For 12 point defects in crystals that contain antimony, distance to the site's neighbours, change in volume per atom and substitution energy were calculated with PET-OMAD-S in UPET and are tabulated below.

\begin{tabular}{lrrrrr}
\hline
crystal & crystal structure & defect & mean distance to neighbours (Å) & change in volume (\%) & substitution energy (eV) \\
\hline
AlInSbP & R3m & Se-doped, cell of 28 atoms & 2.63 & -1.19 & -1.24 \\
InAlSb2 & R3m & S-doped, cell of 28 atoms & 2.58 & -2.09 & -0.52 \\
In3SbAs2 & Cm & Mg-doped, cell of 24 atoms & 2.67 & -0.60 & -0.08 \\
Hf5Sb4 & P6\_3/mcm & Ta-doped, cell of 36 atoms & 3.18 & -0.50 & 1.07 \\
PdSbS & P2\_13 & Ge-doped, cell of 24 atoms & 2.50 & -1.69 & -0.15 \\
In2SbAs & P-4m2 & Sn-doped, cell of 32 atoms & 2.74 & 0.31 & 0.30 \\
NiSb2 & Pnnm & Pb-doped, cell of 24 atoms & 2.74 & 0.69 & 0.44 \\
AlGa2SbAs2 & Pmn2\_1 & Ge-doped, cell of 24 atoms & 2.44 & -1.57 & 0.55 \\
PdSbSe & P2\_13 & S-doped, cell of 24 atoms & 2.55 & -0.84 & 0.01 \\
Sb4Te3S3 & P1 & Hf-doped, cell of 30 atoms & 2.73 & 1.66 & -2.89 \\
AlB4Sb5 & R3m & Se-doped, cell of 30 atoms & 2.20 & -1.12 & 0.69 \\
Al4BSbAs4 & Cm & Pb-doped, cell of 30 atoms & 2.76 & 2.04 & 1.50 \\
\hline
\end{tabular}

Of all entries, Pb-doped Al4BSbAs4 has the largest change in volume per atom, at 2.04 %, and S-doped InAlSb2 the smallest, at -2.09 %. Broadly, a crystal with a larger distance to the site's neighbours also has a larger change in volume per atom. One case against the tendency is S-doped InAlSb2 versus Se-doped AlB4Sb5: distance to the site's neighbours 2.58 Å against 2.20 Å, but change in volume per atom -2.09 % against -1.12 %, so the change in volume per atom of S-doped InAlSb2 is smaller. Sn-doped In2SbAs and Pb-doped Al4BSbAs4 have nearly the same distance to the site's neighbours (2.74 Å, 2.76 Å) but clearly different changes in volume per atom (0.31 %, 2.04 %).

The energies given are for neutral defects and for exchange of atoms with the pure elements.